### Computed values of density, mean nearest-neighbour distance and density of states near the Fermi level for crystals of space group R-3

For 9 crystals of space group R-3, the table gives the density, mean nearest-neighbour distance and density of states near the Fermi level as calculated with PBE in VASP. The mean atomic mass is not a result of the calculations but follows directly from the formula.

```
crystal    density (g/cm³)  mean nearest-neighbour distance (Å)  mean atomic mass (u)  DOS within 0.2 eV of the Fermi level (states/eV per atom)
HfPdO3                 8.7                                 2.08                  66.6                                                       1.08
V2Te3                  6.4                                 2.75                  96.9                                                       0.99
ScNbTe3                6.3                                 2.86                 104.1                                                       0.65
Ca2LaIrO6              5.8                                 2.11                  50.7                                                       0.40
CuHgC2O6               5.7                                 1.49                  38.4                                                       0.46
TlCuC2O6               5.5                                 1.50                  38.8                                                       0.42
La2CoNiS6              5.2                                 2.44                  58.8                                                       0.55
WTeS6                  4.8                                 2.26                  63.0                                                       0.50
MnCrC2O6               3.7                                 1.48                  22.7                                                       0.34
```

The density of states near the Fermi level ranges from 0.34 states/eV per atom for MnCrC2O6 to 1.08 states/eV per atom for HfPdO3. As a tendency, the density of states near the Fermi level is higher in those crystals whose mean atomic mass is higher. ScNbTe3 and HfPdO3 go against this tendency: ScNbTe3 has the higher mean atomic mass of the two (104.1 u against 66.6 u), yet its density of states near the Fermi level, 0.65 states/eV per atom, is lower than that of HfPdO3, 1.08 states/eV per atom. The tendency also fails for Ca2LaIrO6 and CuHgC2O6. Of the two, Ca2LaIrO6 has the higher mean atomic mass, at 50.7 u against 38.4 u, while its density of states near the Fermi level (0.40 states/eV per atom) is lower than that of CuHgC2O6 (0.46 states/eV per atom). A mean density of states near the Fermi level of 0.41 states/eV per atom is found for the 3 crystals that contain carbon, compared with 0.70 states/eV per atom for the rest.